## Data set of volume per atom and density for crystals that contain gallium

The volume per atom and density given here for 9 crystals that contain gallium were obtained by calculation, using PBE as implemented in VASP 6.6.1. The mean atomic mass needs no calculation. It is given by the formula of each crystal.

```
crystal,structure,mean atomic mass (u),volume per atom (Å³),density (g/cm³)
GaIn2As3,Cmc2_1,87.35,27.77,5.22
Sc2GaSbAs2,P-4m2,71.87,25.24,4.73
GaSeS2,P-4m2,53.20,22.65,3.90
Ga2Cd3O,P3m1,82.11,21.27,6.41
GaAs3,P4mm,73.62,20.54,5.95
LuGaP2,P4/mmm,76.66,20.02,6.36
GaP2,Pa-3,43.89,18.20,4.00
GaH,I4/mmm,35.37,11.81,4.97
LiGaO4,P4/mmm,23.44,9.48,4.11
```

Ga2Cd3O has the highest density in this set, 6.41 g/cm³, while GaSeS2 has the lowest, 3.90 g/cm³. Crystals with a higher mean atomic mass mostly have a higher density as well, though not in every case. Not every pair follows the trend. GaIn2As3, whose mean atomic mass is higher than that of LuGaP2 (87.35 u versus 76.66 u), has a density of 5.22 g/cm³, which is lower than the 6.36 g/cm³ found for LuGaP2. The greater room taken up by the atoms of GaIn2As3 accounts for its lower density. At 27.77 Å³ per atom against 20.02 Å³ for LuGaP2, this outweighs the effect of the heavier atoms in GaIn2As3.